**Calculated effective electron mass, shear modulus and volume per atom across crystals that contain calcium**

Below are calculated effective electron mass, shear modulus and volume per atom for 16 crystals that contain calcium. The calculations used PBEsol and ran in VASP. Unlike the other values, the mean atomic mass is fixed by the formula alone.

```
crystal                    electron mass (mₑ)  mean atomic mass (u)  shear modulus (GPa)  volume per atom (Å³)
Ca2BrCl3 (P-6m2)                         0.49                  44.4                    7                34.271
Ca4Te3S (Pm-3m)                          0.34                  71.9                   28                29.248
Sr3CaSe4 (Pm-3m)                         0.37                  77.4                   30                28.821
Ca2AsBr (R-3m)                           0.43                  58.7                   21                27.420
CaPbSe2 (R-3m)                           0.20                 101.3                   30                27.129
Ca4Sb2O (I4/mmm)                         0.20                  60.0                   35                24.913
NaCaP (P-62m)                            0.26                  31.3                   33                22.226
Ca3MgS4 (Pm-3m)                          0.25                  34.1                   43                21.306
CaHfS3 (P3m1)                            0.82                  62.9                   23                21.270
CsCaH3 (cubic perovskite)                0.43                  35.2                   21                18.751
CaZn2P2 (P-3m1)                          0.32                  46.6                   49                18.533
Ba2CaWO6 (I4/m)                          0.81                  59.5                   50                14.603
CaPbO3 (R-3)                             0.34                  59.1                   46                14.419
Ca3PbF8 (Pm-3m)                          1.08                  40.0                   35                14.264
SrCaOsH6 (F-43m)                         0.70                  36.0                   36                11.108
CaLiH3 (cubic perovskite)                0.46                  10.0                   57                 9.160
```

There is a clear trend. A larger volume per atom tends to come with a lower shear modulus. A few crystals may break it. The tendency does not hold for Sr3CaSe4 and CsCaH3. With 28.821 Å³ against 18.751 Å³, Sr3CaSe4 has the larger volume per atom, but with 30 GPa against 21 GPa, its shear modulus is higher. A further case involves Ca4Sb2O and CaHfS3. With a volume per atom of 24.913 Å³, Ca4Sb2O is ahead of CaHfS3, which has 21.270 Å³. But the shear modulus of Ca4Sb2O comes to 35 GPa, and that of CaHfS3 to 23 GPa. So the shear modulus of Ca4Sb2O is higher. Compare CsCaH3 and CaZn2P2. Their volume per atom barely differs: 18.751 Å³ against 18.533 Å³. Their shear modulus does: 21 GPa against 49 GPa.